## Computed net spin moments per atom of crystals that contain molybdenum

Below you will find net spin moments per atom of 14 crystals that contain molybdenum. The numbers come from LDA calculations run in SIESTA. We did not relax the structures in this step. That had already been done with PBEsol. Mean atomic mass is listed for reference only. It comes from the formula, not from the calculations.

| crystal | structure | mean atomic mass (u) | net moment per atom (μB) |
|---|---|---|---|
| Co2PtMo | I4/mmm | 102.22 | 0.00 |
| CoCuPtMo9 | P4mm | 98.43 | 0.02 |
| VMoSe4 | Pc | 77.13 | 0.17 |
| V3MoSe8 | C2/m | 73.38 | 0.28 |
| Co2Mo | cubic Laves | 71.27 | 0.00 |
| Fe2Mo | P6_3/mmc | 69.21 | 0.39 |
| NiMo6S8 | R-3 | 59.39 | 0.04 |
| HfMoO4 | P2_1/c | 56.41 | 0.31 |
| MnFeMo4B4 | P4/m | 53.78 | 0.37 |
| CoMoSi4 | Cmmm | 44.54 | 0.00 |
| CdMoF6 | R-3 | 40.29 | 0.25 |
| NbMoO5 | Amm2 | 38.41 | 0.00 |
| Ti4CrMoN6 | C2/m | 35.29 | 0.18 |
| CaCrMoO6 | P312 | 31.56 | 0.22 |

For net spin moment per atom, the mean is 0.01 μB across the 4 crystals that contain cobalt and 0.22 μB across the others. There is no obvious pattern connecting mean atomic mass with net spin moment per atom in the table.